### Crystals of space group P-62m: density and volume per atom

We calculated the density and volume per atom of 9 crystals of space group P-62m with mBEEF, using VASP 6.6.1. The results are collected in the table. The mean atomic mass in the table was taken from the formula, not calculated.

```json
[
  {"crystal": "Sn", "mean atomic mass (u)": 119, "density (g/cm³)": 7.501, "volume per atom (Å³)": 26.28},
  {"crystal": "BaSr5O6", "mean atomic mass (u)": 56, "density (g/cm³)": 5.209, "volume per atom (Å³)": 17.84},
  {"crystal": "ZrTiSi", "mean atomic mass (u)": 56, "density (g/cm³)": 5.319, "volume per atom (Å³)": 17.40},
  {"crystal": "HfTiSi", "mean atomic mass (u)": 85, "density (g/cm³)": 8.393, "volume per atom (Å³)": 16.78},
  {"crystal": "Al", "mean atomic mass (u)": 27, "density (g/cm³)": 2.722, "volume per atom (Å³)": 16.46},
  {"crystal": "TiNbSi", "mean atomic mass (u)": 56, "density (g/cm³)": 5.985, "volume per atom (Å³)": 15.62},
  {"crystal": "TiTaSi", "mean atomic mass (u)": 86, "density (g/cm³)": 9.258, "volume per atom (Å³)": 15.36},
  {"crystal": "W6P5N", "mean atomic mass (u)": 106, "density (g/cm³)": 13.055, "volume per atom (Å³)": 13.48},
  {"crystal": "ZrO", "mean atomic mass (u)": 54, "density (g/cm³)": 6.941, "volume per atom (Å³)": 12.83}
]
```

At the top of the range for density was W6P5N with 13.055 g/cm³. At the bottom was Al with 2.722 g/cm³. Crystals with a higher density mostly had a higher mean atomic mass as well, though not in every case. An exception to this was found in TiTaSi compared with Sn: 9.258 g/cm³ against 7.501 g/cm³ for the density, which is higher for TiTaSi, but 86 u against 119 u for the mean atomic mass, which is lower for TiTaSi. The volume per atom of Sn was 26.28 Å³, against 15.36 Å³ for TiTaSi. This extra room outweighed the heavier atoms and made Sn the less dense crystal. ZrO and BaSr5O6 also went against the trend: ZrO had the higher density (6.941 g/cm³ against 5.209 g/cm³), yet its mean atomic mass was lower than that of BaSr5O6 (54 u against 56 u). For BaSr5O6 the mean atomic mass was higher than for ZrO, yet the density was lower. This followed from the volume per atom, which was 17.84 Å³ for BaSr5O6 and 12.83 Å³ for ZrO.